Calculated density, formation energy and bulk modulus of crystals of space group Pm

For 11 crystals of space group Pm, the density, formation energy and bulk modulus were calculated with PET-OMAD-S using UPET 0.3.1. The results are collected in the following table.

| crystal | density (g/cm³) | formation energy (eV/atom) | bulk modulus (GPa) |
|---|---|---|---|
| Sr6Ca5La3 | 3.13 | 0.127 | 16.3 |
| Al3InSb2As2 | 4.51 | −0.219 | 55.4 |
| Al4GaIn5As6P4 | 4.52 | −0.304 | 64.1 |
| Ti3VSi4 | 4.53 | −0.759 | 152.5 |
| SiGe10Sn | 5.16 | 0.025 | 61.6 |
| AlGaIn2Sb4 | 5.35 | −0.090 | 44.9 |
| Si3Sn4C | 5.55 | 0.242 | 58.8 |
| GaIn3SbAs3 | 5.58 | −0.151 | 50.2 |
| BeCd2HgSe4 | 6.23 | −0.496 | 54.7 |
| Zr2PdPtSi4 | 8.03 | −0.774 | 156.4 |
| Pd3Pt5Si8 | 10.69 | −0.700 | 174.9 |

- The highest bulk modulus in the table belongs to Pd3Pt5Si8, at 174.9 GPa. The lowest belongs to Sr6Ca5La3, at 16.3 GPa.
- A higher bulk modulus generally goes together with a lower formation energy in this table.
- Comparing SiGe10Sn with BeCd2HgSe4 gives a counterexample. The bulk modulus is higher for SiGe10Sn (61.6 GPa against 54.7 GPa), while the formation energy is higher (0.025 eV/atom against −0.496 eV/atom).
- For the 5 entries that contain silicon, the bulk modulus averages 120.8 GPa. The remaining entries average 47.6 GPa.